The table below lists the formation energy, volume per atom and density of states near the Fermi level of 15 crystals of space group C2/m that contain gold, and every value in it was calculated with PBEsol in GPAW 26.7.0.

| crystal | formation energy (eV/atom) | volume per atom (Å³) | DOS within 0.2 eV of the Fermi level (states/eV per atom) |
|---|---|---|---|
| In2AgAu3 | -0.09 | 18.8 | 0.26 |
| InAu2 | -0.14 | 18.8 | 0.26 |
| Cu3Au2 | -0.02 | 13.9 | 0.27 |
| AgAu4 | -0.03 | 17.1 | 0.27 |
| In2Au3Sn | -0.12 | 20.8 | 0.29 |
| Cu3AuSn4 | -0.11 | 19.4 | 0.32 |
| CuAu3Sn4 | -0.19 | 21.5 | 0.32 |
| In3Au | -0.09 | 23.3 | 0.41 |
| In4Au | -0.07 | 23.8 | 0.41 |
| In2Ag2Au3Bi3 | 0.01 | 23.7 | 0.43 |
| ZrHfAu4 | -0.64 | 18.2 | 0.49 |
| Zr2Hf2CuAu | -0.29 | 19.4 | 0.56 |
| Hf4ZnAu | -0.33 | 19.5 | 0.56 |
| Au3Pd2Ir | 0.14 | 15.8 | 0.94 |
| CoCuAu2 | 0.23 | 14.5 | 1.01 |

It is worth checking whether the formation energy and the density of states near the Fermi level are related, but in this table there is no clear connection between them.